# Calculated gap between filled and empty levels and maximum atomic spin moment of point defects in crystals that contain selenium

The gap between filled and empty levels and maximum atomic spin moment of 12 point defects in crystals that contain selenium were calculated with r2SCAN by means of VASP. The values are reported in the table below. All calculations were performed on structures that had been relaxed with PBEsol beforehand.

| crystal | crystal structure | defect | gap between filled and empty levels (eV) | max. spin moment of an atom (μB) |
|---|---|---|---|---|
| Cd2TeSe | R3m | Bi-doped, cell of 28 atoms | 0.1 | 0.38 |
| CaY2Te2Se2 | P2/m | Bi-doped, cell of 28 atoms | 0.4 | 0.32 |
| Mg3Zn3Se5O | R3 | Zn vacancy (site 1 of 3), cell of 23 atoms | 0.0 | 0.34 |
| In4Se3S | – | 12.5% Cd, sheet | 0.2 | 0.13 |
| MgSe | zinc blende | Mg vacancy, cell of 31 atoms | 0.0 | 0.25 |
| CdSeO3 | Pnma | 25% Sb | 0.6 | 0.25 |
| SiSnSe2S2 | C2 | 25% Cl | 0.4 | 0.32 |
| Rb2GeSe3 | C2/m | 16.7% I | 0.1 | 0.21 |
| SbSe2 | – | Bi-doped, sheet, cell of 72 atoms | 0.2 | 0.23 |
| Mo4Se7S | – | Mo vacancy (next to 6 Se), sheet, cell of 35 atoms | 0.0 | 0.27 |
| LaLuSc2Se6 | P3m1 | Sc vacancy (site 2 of 2), cell of 29 atoms | 0.0 | 0.31 |
| Mg4Te3Se | P-4m2 | P-doped, cell of 32 atoms | 0.7 | 0.31 |

Among the crystals listed, Bi-doped Cd2TeSe has the largest maximum atomic spin moment, at 0.38 μB, whereas the smallest maximum atomic spin moment, 0.13 μB, belongs to In4Se3S with 12.5% Cd. No clear relation between the gap between filled and empty levels and the maximum atomic spin moment can be discerned in this table. Of the crystals listed, 3 contain tellurium. Their mean maximum atomic spin moment is 0.34 μB, against 0.26 μB for the others.